## Computed maximum gap near the Fermi level and defect formation energy for copper interstitials

For 12 copper interstitials, maximum gap near the Fermi level and defect formation energy were calculated with PBE+D3(BJ), using GPAW 26.7.0. The results are tabulated below.

```
crystal     crystal structure                                                                       defect  max. gap near the Fermi level (eV)  defect formation energy (eV)
W3MoSe8                 P-6m2                                            Cu interstitial, cell of 37 atoms                                0.24                         1.964
WMoSe4                  P-6m2                                            Cu interstitial, cell of 25 atoms                                0.50                         1.950
W3MoS8                  P-6m2                                            Cu interstitial, cell of 49 atoms                                0.50                         1.810
WMo2Se3S3                  Cm                                            Cu interstitial, cell of 28 atoms                                0.59                         1.703
W2Mo2Se5S3                 Pm                                            Cu interstitial, cell of 25 atoms                                0.58                         1.571
Mo2TeSe3                 P3m1                                            Cu interstitial, cell of 25 atoms                                0.26                         1.523
WMoS4                   P-6m2    Cu interstitial, +3% biaxial strain in the (0001) plane, cell of 25 atoms                                0.32                         1.392
Se                     P3_121                                            Cu interstitial, cell of 28 atoms                                0.27                         1.391
HfS2                CdI2 type  Cu interstitial, +1.5% biaxial strain in the (0001) plane, cell of 28 atoms                                0.87                         0.489
HfSeS                    P3m1                                            Cu interstitial, cell of 28 atoms                                0.53                         0.466
Hf2TiS6                  C2/m                                            Cu interstitial, cell of 28 atoms                                0.33                        -0.130
ZrS2                CdI2 type  Cu interstitial, −4.5% biaxial strain in the (0001) plane, cell of 28 atoms                                0.20                        -0.317
```

Of all entries, the Cu interstitial in W3MoSe8 shows the highest defect formation energy (1.964 eV) and the Cu interstitial in ZrS2 the lowest (-0.317 eV). In this set, maximum gap near the Fermi level does not follow defect formation energy in any clear way.

Defects here carry no charge. Energies are given for atoms exchanged with the pure elements.